**Computed volume per atom, density, bulk modulus and shear modulus across crystals that contain palladium**

The values below are volume per atom, density, bulk modulus and shear modulus of 12 crystals that contain palladium, computed with MACE-MPA-0 as implemented in MACE 0.3.16.

```
crystal      structure  volume per atom (Å³)  density (g/cm³)  bulk modulus (GPa)  shear modulus (GPa)
CoPdIr2Si8        Cmmm                  15.1            7.106               167.9                29.34
GaInCu2Pd2       P-6m2                  15.2            9.554               125.6                34.42
NiPd7B4             Cm                  12.7            9.203               174.8                48.90
Al3PdPt3Ge          P1                  14.9           11.800               156.0                49.84
ThPd3         P6_3/mmc                  18.7           12.234               146.2                51.13
Ni5Pd3B4            Cm                  10.7            8.518               186.2                61.59
NiPd2PtSi4         P-1                  14.2            8.445               158.9                63.81
NiPd2IrSi4          Pm                  14.1            8.492               162.4                70.13
Ni2PdPt           Cmmm                  13.3           13.085               202.0                80.38
Fe2Co3Ni2Pd       Pmm2                  11.9            8.914               182.4                85.52
Fe2Ni2PdPt3       Pmmm                  13.7           13.916               205.5                87.81
Co2Ni2PdPt3       P4mm                  13.4           14.316               213.1                90.55
```

The highest bulk modulus in the table belongs to Co2Ni2PdPt3 (213.1 GPa), the lowest to GaInCu2Pd2 (125.6 GPa). In this table, the bulk modulus tends to fall as the volume per atom rises. Fe2Ni2PdPt3 has a larger volume per atom than NiPd7B4 (13.7 Å³ against 12.7 Å³), yet its bulk modulus is higher: 205.5 GPa against 174.8 GPa. The bulk modulus of CoPdIr2Si8 is 167.9 GPa and that of GaInCu2Pd2 is 125.6 GPa, although their volume per atom is nearly the same: 15.1 Å³ against 15.2 Å³. The 8 crystals that contain nickel have a mean bulk modulus of 185.7 GPa, the others a mean of 148.9 GPa. Whether each of these crystals can be made is not shown by calculations of this kind. Some of them exist only on paper.